The table below lists band gaps for 8 crystals that contain chlorine, calculated with PBE0 in the unnamed code. Structures were not relaxed at this level but taken from a PBE relaxation. Mean atomic mass is fixed by composition and is listed for reference, not as a result.

```
crystal       structure  band gap (eV)  mean atomic mass (u)
KCl           rock salt          7.087                  37.3
InTlBrCl           P4mm          3.028                 108.6
In2Tl2IBr2Cl       P4mm          2.816                 120.1
K2In2IBr2Cl        P4mm          3.673                  78.7
In2Ag2IBr2Cl       P4mm          2.751                  95.9
NaCl          rock salt          7.085                  29.2
RbCl          rock salt          6.860                  60.5
LiCl          rock salt          8.369                  21.2
```

The band gap of LiCl is the largest in the set (8.369 eV), and that of In2Ag2IBr2Cl is the smallest (2.751 eV). Band gap and mean atomic mass run against each other here: a larger band gap mostly comes with a lower mean atomic mass. The tendency breaks for KCl and NaCl. Although the band gap of KCl (7.087 eV) is larger than that of NaCl (7.085 eV), the mean atomic mass of KCl (37.3 u) is higher than that of NaCl (29.2 u). Mean band gap: 3.067 eV for the 4 crystals that contain indium, 7.350 eV for the remaining ones. For LiCl 8.369 eV, NaCl 7.085 eV, KCl 7.087 eV, RbCl 6.860 eV, where one element moves down its group, band gap changes direction along the way.